### Films with (111) faces, work function and surface energy

Table of work function and surface energy, calculated with PBEsol in VASP 6.6.1, covering 11 films with (111) faces.

```
crystal     crystal structure    film  work function (eV)  surface energy (J/m²)
Sn(111)                   fcc  13.7 Å                 3.9                   0.39
NiAs2(111)           fluorite   6.7 Å                 4.6                   0.69
LaTl3(111)         Cu3Au type   8.3 Å                 3.6                   0.74
Au3Pd(111)         Cu3Au type   7.0 Å                 5.4                   1.14
NbCd3(111)         Cu3Au type   4.9 Å                 4.2                   1.25
GdPd3(111)         Cu3Au type   4.7 Å                 3.9                   1.46
Ni3Pt(111)         Cu3Au type   6.2 Å                 5.3                   2.12
Ni(111)                   fcc  16.0 Å                 5.2                   2.31
Fe3Ni(111)         Cu3Au type   4.1 Å                 5.0                   2.52
TaRu3(111)         Cu3Au type   6.7 Å                 4.9                   2.71
Ta(111)                   bcc   7.6 Å                 3.8                   3.02
```

Between the surface energy and the work function there is no clear connection in this set. Taking only the 4 crystals that contain nickel gives a mean work function of 5.0 eV. All other entries give 4.2 eV.